For 10 sheets that contain selenium, we calculated the minimum direct gap, ionisation energy and electron affinity. The calculations used HSE06 and were carried out in VASP. The atomic positions and cells come from an earlier relaxation with rev-vdW-DF2.

| crystal | form | minimum direct gap (eV) | ionisation energy (eV) | electron affinity (eV) |
|---|---|---|---|---|
| Sc2Ge2Se5 | 2 layers | 1.27 | 6.00 | 4.7 |
| Ge4SeS3 | single layer | 1.82 | 4.91 | 3.1 |
| Ti2Tl2AsPSe10 | 2 layers | 1.68 | 6.10 | 4.5 |
| WSe2 | single layer | 2.22 | 5.53 | 3.3 |
| Ge2BiSbSe5 | parallel, Se over Se | 0.95 | 5.54 | 4.6 |
| PbBi2Se4 | 2 layers | 0.94 | 5.93 | 5.0 |
| CdPSe3 | single layer | 2.65 | 6.25 | 3.9 |
| Ge3SnSe4 | 2 layers | 1.61 | 4.89 | 3.6 |
| Sb2Te2Se | single layer | 1.16 | 5.42 | 4.5 |
| Mo2SeS3 | 2 layers | 2.02 | 6.13 | 4.3 |

CdPSe3 has the largest minimum direct gap in the table. The smallest belongs to PbBi2Se4. There is a clear tendency here. The minimum direct gap is usually smaller when the electron affinity is larger. CdPSe3 and Ge4SeS3 break the pattern. The electron affinity of CdPSe3, 3.9 eV, is larger than the 3.1 eV of Ge4SeS3. Even so, its minimum direct gap is larger: 2.65 eV against 1.82 eV.